Using PBE in Quantum ESPRESSO 7.5, we computed the density and lattice parameter c of 6 crystals of space group P6/mmm that contain aluminium. The table summarizes what came out. Be aware that PBE usually overestimates volumes a little, so the densities come out slightly low.

```
crystal  density (g/cm³)   c (Å)
VAl2                3.93  2.6700
AlB2                3.14  3.2832
TaAl2               7.96  2.7881
AlP2                3.11  3.2741
Al                  2.61  2.7586
ZrAl2               4.44  3.2121
```

No clear trend links lattice parameter c to density in this set of crystals. The lattice parameter c spans a range from 2.6700 Å for VAl2 up to 3.2832 Å for AlB2.